## Films with (001) faces: work function, density of states near the Fermi level and surface energy

The work function, density of states near the Fermi level and surface energy given here for 13 films with (001) faces were calculated, with PBE as the method and SIESTA as the code.

| crystal | crystal structure | film | work function (eV) | DOS within 0.2 eV of the Fermi level (states/eV per atom) | surface energy (J/m²) |
|---|---|---|---|---|---|
| Mo(001) | bcc | 9.5 Å | 3.3 | 0.9 | 3.3 |
| Rh(001) | fcc | 9.6 Å | 4.9 | 1.6 | 2.5 |
| Cs2Mo(001) | Pnma | 6.3 Å | 0.1 | 0.9 | 0.3 |
| Pt2Ir(001) | Immm | 4.2 Å | 5.2 | 2.7 | 2.4 |
| In(001) | fcc | 14.4 Å | 3.7 | 0.4 | 0.3 |
| BaSi(001) | Cmcm | 12.5 Å | 1.9 | 0.4 | 0.5 |
| TiSi(001) | Pnma | 5.0 Å | 4.0 | 1.2 | 2.5 |
| Mn2Ru3(001) | Immm | 19.9 Å | 4.0 | 1.2 | 2.9 |
| MgZn(001) | C2/m | 13.8 Å | 3.1 | 0.3 | 1.0 |
| TiN(001) | rock salt | 4.2 Å | 2.5 | 0.5 | 1.4 |
| Ga(001) | Cmce | 7.0 Å | 4.0 | 0.4 | 0.5 |
| NiPd2IrGe2(001) | P-4m2 | 19.3 Å | 4.6 | 0.5 | 1.2 |
| RhO2(001) | rutile | 4.6 Å | 5.2 | 1.1 | 2.2 |

As a rule, the surface energy tends to be higher where the density of states near the Fermi level is higher. An example that does not fit is Pt2Ir(001), whose density of states near the Fermi level (2.7 states/eV per atom) is higher than that of Mo(001) (0.9 states/eV per atom), although its surface energy (2.4 J/m²) is lower than that of Mo(001) (3.3 J/m²).